### Crystals that contain nickel: densities of states near the Fermi level

For 11 crystals that contain nickel, the densities of states near the Fermi level were calculated with revPBE, using VASP, and are given below. Before these calculations, all structures had been relaxed with PBE. The mean atomic mass was taken from the formula and was not calculated.

```
crystal     structure  mean atomic mass (u)  DOS within 0.2 eV of the Fermi level (states/eV per atom)
NiPt           P4/mmm                126.89                                                      1.406
FeNi             C2/m                 57.27                                                      0.931
Fe2CoNiB2        Fmm2                 41.82                                                      0.900
CoNiB            Fmmm                 42.81                                                      0.851
Fe2NiRuB2        Fmm2                 48.85                                                      0.792
FeNi3      Cu3Au type                 57.98                                                      0.758
Fe2NiPtB2        Fmm2                 64.51                                                      0.691
Fe2NiPdB2        Fmm2                 49.74                                                      0.684
MnFe2NiB2        Fmm2                 41.16                                                      0.597
NiGe             Pnma                 65.66                                                      0.297
NiSi             Pnma                 43.39                                                      0.259
```

The highest density of states near the Fermi level in the table, 1.406 states/eV per atom, was found for NiPt. The lowest, 0.259 states/eV per atom, was found for NiSi. Sorting the crystals by density of states near the Fermi level did not bring the mean atomic masses into any clear order.